The table lists 10 crystals with the rock-salt structure. For each, it gives the bulk modulus, density of states near the Fermi level and lattice parameter a. All values were calculated with r2SCAN in VASP.

```
crystal  bulk modulus (GPa)  DOS within 0.2 eV of the Fermi level (states/eV per atom)   a (Å)
GaSe                   66.1                                                        0.4  5.4688
YP                     89.3                                                        0.1  5.6816
EuO                   108.4                                                        1.2  5.0369
LuS                   114.0                                                        0.4  5.3736
TiSi                  118.2                                                        0.2  5.0883
TiP                   143.2                                                        0.6  4.9834
PtS                   167.6                                                        0.5  5.0194
PaN                   234.6                                                        0.6  4.9450
MoC                   348.9                                                        0.6  4.3615
WC                    382.9                                                        0.5  4.3713
```

Among these crystals, YP has the largest lattice parameter a. MoC has the smallest one. A higher bulk modulus mostly goes with a smaller lattice parameter a. The link is not strict. YP and GaSe break this trend. YP has the higher bulk modulus of the two, 89.3 GPa against 66.1 GPa. Yet its lattice parameter a is larger: 5.6816 Å against 5.4688 Å.